## A worked example: elastic constant C11, density and elastic constant C12 in crystals of space group P4/mmm

We calculated the elastic constant C11, density and elastic constant C12 of 9 crystals of space group P4/mmm with PBEsol, running the calculations in the unnamed code. The table gathers the results.

<table>
<tr><th>crystal</th><th>C11 (GPa)</th><th>density (g/cm³)</th><th>C12 (GPa)</th></tr>
<tr><td>TiSF2</td><td>245.0</td><td>2.82</td><td>15.54</td></tr>
<tr><td>Sr2ZrHfO6</td><td>292.1</td><td>6.43</td><td>136.86</td></tr>
<tr><td>TiAgIr2</td><td>373.3</td><td>15.33</td><td>184.60</td></tr>
<tr><td>Li5ZrAs2N</td><td>131.8</td><td>3.59</td><td>28.34</td></tr>
<tr><td>LuBi2ClO4</td><td>180.8</td><td>8.95</td><td>101.52</td></tr>
<tr><td>ZrTiC2</td><td>467.7</td><td>5.93</td><td>150.86</td></tr>
<tr><td>SrCaF4</td><td>125.8</td><td>3.87</td><td>61.22</td></tr>
<tr><td>BaSrPCl</td><td>68.3</td><td>3.99</td><td>36.13</td></tr>
<tr><td>CoRu</td><td>533.6</td><td>11.33</td><td>139.98</td></tr>
</table>

In this table, density and elastic constant C12 tend to move in the same direction, with a higher density in most cases pairing with a higher elastic constant C12. The trend breaks for LuBi2ClO4 and ZrTiC2: LuBi2ClO4 has a higher density (8.95 g/cm³, against 5.93 g/cm³ for ZrTiC2), but the elastic constant C12 of LuBi2ClO4 is lower, at 101.52 GPa against 150.86 GPa.